Electron affinity, minimum direct gap and ionisation energy for a set of films with (101) faces

This table holds the electron affinity, minimum direct gap and ionisation energy that I calculated for 11 films with (101) faces. The calculations were done with PBE in CP2K 2026.2. The crystal structures were relaxed beforehand with PBEsol.

\begin{tabular}{lrrrrr}
\hline
crystal & crystal structure & film & electron affinity (eV) & minimum direct gap (eV) & ionisation energy (eV) \\
\hline
ZrO2(101) & – & 15 Å, O at the surface & 3.2 & 3.829 & 6.9 \\
BaZn2As2(101) & – & 8 Å, As at the surface & 3.8 & 0.665 & 4.4 \\
Zr5Se2O8(101) & – & 15 Å, Se at the surface & 4.6 & 1.342 & 6.0 \\
ZnGa2S4(101) & – & 9 Å, S at the surface & 4.2 & 2.108 & 6.3 \\
Zr5S2O8(101) & – & 15 Å, S at the surface & 5.0 & 2.237 & 7.2 \\
ZnGa2TeS3(101) & – & 9 Å, Te at the surface & 3.8 & 1.537 & 5.3 \\
BaZn2AsP(101) & – & 8 Å, P at the surface & 3.7 & 0.811 & 4.4 \\
ZnGa2S3O(101) & – & 9 Å, O at the surface & 4.1 & 2.343 & 6.5 \\
LiMgN(101) & – & 12 Å, Li at the surface & 1.9 & 1.321 & 3.2 \\
Li3Mg4CuN4(101) & – & 12 Å, Cu at the surface & 2.2 & 1.254 & 3.5 \\
InTe(101) & I4/mcm & 5.4 Å & 4.0 & 0.543 & 4.6 \\
\hline
\end{tabular}

In most cases I see a higher ionisation energy go along with a larger electron affinity. This does not hold for InTe(101) and ZrO2(101). Although InTe(101) has the larger electron affinity (4.0 eV against 3.2 eV), its ionisation energy of 4.6 eV is lower than that of ZrO2(101), 6.9 eV. Of all the crystals, Zr5S2O8(101) has the largest electron affinity, at 5.0 eV, and LiMgN(101) has the smallest, at 1.9 eV.